### Phonon-limited resistivity at 300 K, longitudinal speed of sound, maximum zone-centre phonon frequency without LO shift and Drude plasma energy of crystals of space group Pmm2

Here we compare 12 crystals of space group Pmm2 by their phonon-limited resistivity at 300 K, longitudinal speed of sound, maximum zone-centre phonon frequency without LO shift and Drude plasma energy. All values come from calculations with PBEsol in the unnamed code.

```
crystal  resistivity from phonons at 300 K (μΩ cm)  longitudinal speed of sound (km/s)  max. phonon at Γ, no LO shift (cm⁻¹)  Drude plasma energy (eV)
AgIrWMo                                       27.7                               5.315                                   239                     4.751
CuPtMo2                                       21.4                               5.367                                   238                     4.587
PtIrW2                                        12.1                               5.374                                   192                     5.408
PtIrWMo                                       11.8                               5.618                                   212                     5.449
NiPdSi2                                       13.1                               5.786                                   390                     5.320
WMoSiGe                                       17.5                               5.835                                   397                     3.423
Ni2SiGe                                       10.1                               5.843                                   367                     5.340
NiIrSi2                                       24.1                               5.884                                   396                     4.715
AlCuRh2                                       10.2                               5.967                                   333                     5.439
Mo2SiC                                        28.6                               7.043                                   567                     4.454
VWC2                                          28.2                               7.455                                   651                     4.982
NbMoN2                                        17.6                               8.515                                   604                     4.990
```

As a rule, the phonon-limited resistivity at 300 K is lower where the Drude plasma energy is higher. VWC2 runs against this tendency: its Drude plasma energy is higher than that of WMoSiGe (4.982 eV against 3.423 eV), yet its phonon-limited resistivity at 300 K is higher (28.2 μΩ cm against 17.5 μΩ cm). Splitting the table, we find a mean Drude plasma energy of 4.609 eV for the 6 crystals that contain molybdenum and of 5.201 eV for all others.